**Calculated volume per atom, Fermi velocity and density of states near the Fermi level for elemental crystals**

All values in this table were calculated with PBEsol, using Quantum ESPRESSO. It covers the volume per atom, Fermi velocity and density of states near the Fermi level of 11 elemental crystals.

<table>
<tr><th>crystal</th><th>structure</th><th>volume per atom (Å³)</th><th>mean Fermi velocity (×10⁵ m/s)</th><th>DOS within 0.2 eV of the Fermi level (states/eV per atom)</th></tr>
<tr><td>Co</td><td>bcc</td><td>10.59</td><td>3.2</td><td>1.48</td></tr>
<tr><td>Cu</td><td>fcc</td><td>11.29</td><td>10.8</td><td>0.30</td></tr>
<tr><td>Re</td><td>P6_3/mmc</td><td>14.55</td><td>5.4</td><td>0.70</td></tr>
<tr><td>Al</td><td>P6_3/mmc</td><td>16.23</td><td>12.7</td><td>0.40</td></tr>
<tr><td>Ag</td><td>P6_3/mmc</td><td>16.70</td><td>13.5</td><td>0.27</td></tr>
<tr><td>Au</td><td>C2/m</td><td>16.98</td><td>12.6</td><td>0.29</td></tr>
<tr><td>Cd</td><td>R-3m</td><td>21.17</td><td>14.3</td><td>0.33</td></tr>
<tr><td>Hf</td><td>bcc</td><td>21.37</td><td>4.1</td><td>1.79</td></tr>
<tr><td>Sc</td><td>R-3m</td><td>23.51</td><td>2.1</td><td>1.84</td></tr>
<tr><td>Sb</td><td>hcp</td><td>26.18</td><td>11.2</td><td>0.66</td></tr>
<tr><td>K</td><td>fcc</td><td>70.89</td><td>8.1</td><td>0.75</td></tr>
</table>

A higher density of states near the Fermi level mostly went together with a lower Fermi velocity. Against the tendency, Al shows a higher density of states near the Fermi level than Cu (0.40 states/eV per atom vs. 0.30 states/eV per atom), while its Fermi velocity is higher (12.7 ×10⁵ m/s vs. 10.8 ×10⁵ m/s). The tendency also failed for Cd compared with Au. The density of states near the Fermi level was higher for Cd, at 0.33 states/eV per atom against 0.29 states/eV per atom for Au, and yet the Fermi velocity of Cd, at 14.3 ×10⁵ m/s, was higher than the 12.6 ×10⁵ m/s of Au. The upper end of the density of states near the Fermi level range was 1.84 states/eV per atom, for Sc. The lower end was 0.27 states/eV per atom, for Ag.